Listed below are 8 films that contain chlorine with their ionisation energy, electron affinity and minimum direct gap, as calculated with r2SCAN+rVV10 in VASP 6.6.1. Structural relaxation had been carried out earlier with a different method, PBEsol.

```
crystal,crystal structure,film,ionisation energy (eV),electron affinity (eV),minimum direct gap (eV)
In4N3Cl3(010),Cm,7.6 Å,5.656,5.206,0.450
Ca2SbCl(11-20),P3m1,11.4 Å,4.133,2.619,1.540
Mg2PCl(11-20),P-6m2,11.2 Å,5.119,3.131,2.093
AgCl(110),rock salt,3.8 Å,6.263,4.113,2.150
KAgCl2(001),–,"11 Å, K at the surface",3.137,1.063,3.650
NaAgCl2(001),–,"11 Å, Na at the surface",4.826,2.522,3.715
LiAgCl2(001),–,"11 Å, Li at the surface",5.502,2.932,3.886
CsCl(110),rock salt,4.9 Å,5.960,0.747,5.213
```

Crystals with a larger minimum direct gap tended to have a smaller electron affinity. Not every crystal followed this tendency. AgCl(110), with a minimum direct gap of 2.150 eV, had a larger minimum direct gap than Ca2SbCl(11-20) (1.540 eV), yet its electron affinity of 4.113 eV was larger than the 2.619 eV of Ca2SbCl(11-20). Of the crystals listed, CsCl(110) had the largest minimum direct gap, 5.213 eV, and In4N3Cl3(010) had the smallest minimum direct gap, 0.450 eV.